# The outward shift of the neighbours, density of states near the Fermi level, defect formation energy and maximum shift of a host atom of magnesium vacancies

Here we summarize LDA calculations in VASP of the outward shift of the neighbours, density of states near the Fermi level, defect formation energy and maximum shift of a host atom for 7 magnesium vacancies.

```
crystal    crystal structure                                                defect  mean outward shift of neighbours (Å)  DOS within 0.4 eV of the Fermi level (states/eV per atom)  defect formation energy (eV)  max. shift of a host atom (Å)
MgCuO2              I4_1/amd                          Mg vacancy, cell of 31 atoms                                 0.176                                                      0.471                         6.742                           0.42
Mg2Cu3Ag                R-3m                          Mg vacancy, cell of 23 atoms                                -0.023                                                      0.348                         1.706                           0.32
Mg3Hf3Tl2               Amm2            Mg vacancy (site 2 of 2), cell of 31 atoms                                -0.068                                                      0.662                         1.075                           0.22
MgAl2                  P-3m1                          Mg vacancy, cell of 26 atoms                                -0.038                                                      0.387                         0.856                           0.06
MgAg                    R-3m                          Mg vacancy, cell of 31 atoms                                -0.045                                                      0.321                         0.773                           0.08
Li4Mg3Cd                R-3m            Mg vacancy (8-fold site), cell of 31 atoms                                -0.149                                                      0.358                         0.747                           0.17
Mg2Sn                  P-62m  Mg vacancy (next to 8 Mg and 4 Sn), cell of 35 atoms                                -0.052                                                      0.422                         0.286                           0.20
```

Crystals with a larger outward shift of the neighbours mostly have a higher defect formation energy as well, though the trend is not strict. Compare the Mg vacancy in MgAg and the Mg vacancy in Mg3Hf3Tl2. The outward shift of the neighbours is larger for the Mg vacancy in MgAg (-0.045 Å against -0.068 Å), but the defect formation energy of the Mg vacancy in MgAg is lower (0.773 eV against 1.075 eV), contrary to the trend. The defect formation energy spans from 0.286 eV for the Mg vacancy in Mg2Sn to 6.742 eV for the Mg vacancy in MgCuO2.

These are neutral defects, and the energies assume that atoms are exchanged with the pure elements.